Results for point defects in crystals that contain mercury: gap between filled and empty levels and maximum atomic spin moment

In this experiment the gap between filled and empty levels and maximum atomic spin moment of 8 point defects in crystals that contain mercury were computed with HSE06@PBE, and GPAW was used for all runs. The table collects the results. All calculations start from structures that were relaxed earlier with PBE.

| crystal | crystal structure | defect | gap between filled and empty levels (eV) | max. spin moment of an atom (μB) |
|---|---|---|---|---|
| MgHgF4 | Cmmm | S-doped, −0.8% biaxial strain in the (100) plane, cell of 24 atoms | 1.81 | 0.43 |
| HgSO4 | – | Al-doped, sheet, cell of 24 atoms | 1.51 | 0.40 |
| CsHgF3 | P4/mmm | H interstitial, +2% biaxial strain in the (001) plane, cell of 31 atoms | 2.36 | 0.25 |
| Li2HgI4 | P-42m | Hg vacancy, cell of 27 atoms | 1.47 | 0.24 |
| HgS | P3_221 | Bi-doped, cell of 24 atoms | 0.82 | 0.24 |
| AlInHgSe2S2 | C2 | In vacancy, cell of 34 atoms | 1.36 | 0.24 |
| BaHgGeSe4 | Ama2 | B-doped, cell of 28 atoms | 0.79 | 0.19 |
| Cd2HgCl6 | – | Cd vacancy, sheet, cell of 26 atoms | 0.86 | 0.15 |

Of all crystals in the table, S-doped MgHgF4 has the largest maximum atomic spin moment, at 0.43 μB, and the Cd vacancy in Cd2HgCl6 the smallest, at 0.15 μB. As a rule, where the gap between filled and empty levels is larger, the maximum atomic spin moment is larger too. The tendency does not hold for the H interstitial in CsHgF3 compared with S-doped MgHgF4. With 2.36 eV its gap between filled and empty levels is larger than the 1.81 eV of S-doped MgHgF4, while its maximum atomic spin moment of 0.25 μB is smaller than 0.43 μB.